Effective electron mass and band gap of crystals that contain oxygen: calculated values

Calculations with rSCAN in VASP gave the effective electron mass and band gap of 8 crystals that contain oxygen, which the table reports. The geometries had been relaxed with PBE before the present calculations.

<table>
<tr><th>crystal</th><th>structure</th><th>electron mass (mₑ)</th><th>band gap (eV)</th></tr>
<tr><td>SiO2</td><td>P3_121</td><td>0.50</td><td>6.3</td></tr>
<tr><td>HfGeO4</td><td>P2/c</td><td>0.83</td><td>4.3</td></tr>
<tr><td>MgAl4CdO8</td><td>F-43m</td><td>0.35</td><td>4.1</td></tr>
<tr><td>Li8Ge2SO7</td><td>Pm</td><td>0.57</td><td>3.3</td></tr>
<tr><td>Ge2SnO6</td><td>C2</td><td>0.49</td><td>3.0</td></tr>
<tr><td>Si2GeSnO8</td><td>Pm</td><td>0.33</td><td>2.7</td></tr>
<tr><td>Na2PbO2</td><td>C2/c</td><td>0.77</td><td>2.2</td></tr>
<tr><td>SrTiO3</td><td>cubic perovskite</td><td>0.62</td><td>2.2</td></tr>
</table>

Ordering the crystals by band gap gives no recognisable order in the effective electron mass.